## Calculated maximum shift of a host atom and outward shift of the neighbours of point defects in crystals that contain carbon

Below are 17 point defects in crystals that contain carbon. The maximum shift of a host atom and outward shift of the neighbours shown for them are PBE results from VASP 6.6.1.

```
crystal,crystal structure,defect,max. shift of a host atom (Å),mean outward shift of neighbours (Å)
Si3Sn2C5,Cm,"Si-on-Sn antisite (site 1 of 2), cell of 30 atoms",0.23,-0.21
HfTa3C4,Pm-3m,"Ta-on-Hf antisite, cell of 32 atoms",0.02,-0.02
Nb2GaC,P6_3/mmc,"C vacancy, cell of 31 atoms",0.03,-0.01
Mo2AlC,P6_3/mmc,"Al vacancy, cell of 31 atoms",0.05,0.00
Hf5Al2C3,R-3m,"Al vacancy, cell of 29 atoms",0.05,0.00
Ti2CN,Pmm2,"C-on-N antisite, cell of 32 atoms",0.02,0.01
ZrTa5C6,P-3m1,"Ta vacancy (site 2 of 3), cell of 35 atoms",0.09,0.04
MoSiC2,P6_3mc,"C vacancy (next to 3 Mo and 1 Si), cell of 31 atoms",0.59,0.06
Nb2C,CdI2 type,"C vacancy, cell of 26 atoms",0.06,0.06
HfC,rock salt,"C vacancy, cell of 31 atoms",0.08,0.08
Zr3NbC4,R-3m,"Zr vacancy (site 1 of 2), cell of 31 atoms",0.09,0.08
TiTaSi2C4,P3m1,"Ta vacancy, cell of 31 atoms",0.16,0.09
TiSiC2,P3m1,"Ti vacancy (site 3 of 4), cell of 47 atoms",0.26,0.10
Si5SnC6,P31m,"Si vacancy (site 1 of 2), cell of 35 atoms",0.24,0.15
Ga2CO,P3m1,"C vacancy, cell of 35 atoms",0.44,0.15
TaSiC2,P3m1,"C vacancy (site 4 of 6), cell of 35 atoms",0.54,0.27
HfTiSi2C4,P3m1,"Si vacancy (site 2 of 2), cell of 31 atoms",1.13,0.51
```

Put the maximum shift of a host atom next to the outward shift of the neighbours. Where the maximum shift of a host atom is larger, the outward shift of the neighbours is mostly larger as well. Not every pair follows this. For the Si-on-Sn antisite in Si3Sn2C5, the maximum shift of a host atom is 0.23 Å, above the 0.02 Å of the C-on-N antisite in Ti2CN. But the outward shift of the neighbours of the Si-on-Sn antisite in Si3Sn2C5 is -0.21 Å, which is smaller than the 0.01 Å of the C-on-N antisite in Ti2CN. In the table, the Si vacancy in HfTiSi2C4 has the largest outward shift of the neighbours. That value is 0.51 Å. At the other end sits the Si-on-Sn antisite in Si3Sn2C5, with -0.21 Å.